Formation energy, density and mean nearest-neighbour distance in crystals of three elements

The table lists formation energy, density and mean nearest-neighbour distance for 15 crystals of three elements. All values were calculated with r2SCAN in VASP.

```
crystal           structure  formation energy (eV/atom)  density (g/cm³)  mean nearest-neighbour distance (Å)
CoNi3Si8               Pmmm                      −0.403            4.996                               2.2998
Ru4Si3Sn                 R3                      −0.413            8.887                               2.4376
LaAuO3                 R-3c                      −1.838            9.169                               2.1953
CaAgAs                P-62m                      −0.904            5.756                               2.8329
Ga3InSb4              P-43m                      −0.217            5.538                               2.6892
MgCd2S3              Pmn2_1                      −1.080            3.909                               2.4934
La2AlSi                Amm2                      −0.646            5.033                               2.8915
TaVSi4                 C2/m                      −0.353            7.005                               2.5752
LuPtSn                P-62m                      −1.141           12.968                               2.8426
Cu3Ag9Sn4                Pm                       0.059            9.596                               2.8220
CaHgF4               P4/mmm                      −2.934            6.276                               2.3729
NaCu7O4                C2/m                      −0.633            5.410                               1.8619
Zn3Ag3Sn2                Pm                       0.093            8.322                               2.7361
Si7Ge3Pb2                Cm                       0.202            4.930                               2.4290
TlHgBr3    cubic perovskite                      −0.751            6.319                               2.9958
```

Here the density varies without a clear connection to the formation energy. 0.202 eV/atom for Si7Ge3Pb2 is the highest formation energy listed. The lowest is −2.934 eV/atom, for CaHgF4.